### Computed density and volume per atom across crystals of three elements

The table lists the density and volume per atom of 9 crystals of three elements, calculated with SevenNet-l3i5 in SevenNet 0.13.0. Values of mean atomic mass follow from each formula and are not outputs of the calculations.

\begin{tabular}{lrrrr}
\hline
crystal & structure & mean atomic mass (u) & density (g/cm³) & volume per atom (Å³) \\
\hline
TiAl6Co6 & P6/mmm & 43.3 & 5.64 & 12.75 \\
HfSn3S8 & I-42m & 65.9 & 4.92 & 22.24 \\
CoNi4Si10 & R-3m & 38.3 & 4.81 & 13.22 \\
Nb2AsP & Pc & 72.9 & 7.13 & 16.97 \\
CaGaN & P4/nmm & 41.3 & 4.20 & 16.30 \\
Zr3Al3C5 & P6\_3/mmc & 37.7 & 5.07 & 12.34 \\
Hf3Co2Ge3 & Cmcm & 108.9 & 11.14 & 16.23 \\
ZrSi3O8 & P3m1 & 25.3 & 2.07 & 20.29 \\
In3P2N & Immm & 70.1 & 6.25 & 18.61 \\
\hline
\end{tabular}

Sorting by density gives no clear order in volume per atom. To obtain density in g/cm³, divide the mean atomic mass in u by the volume per atom in Å³ and multiply by 1.6605. The largest volume per atom in the table belongs to HfSn3S8 (22.24 Å³), the smallest to Zr3Al3C5 (12.34 Å³). The 3 crystals that contain cobalt have a mean volume per atom of 14.07 Å³, the others a mean of 17.79 Å³.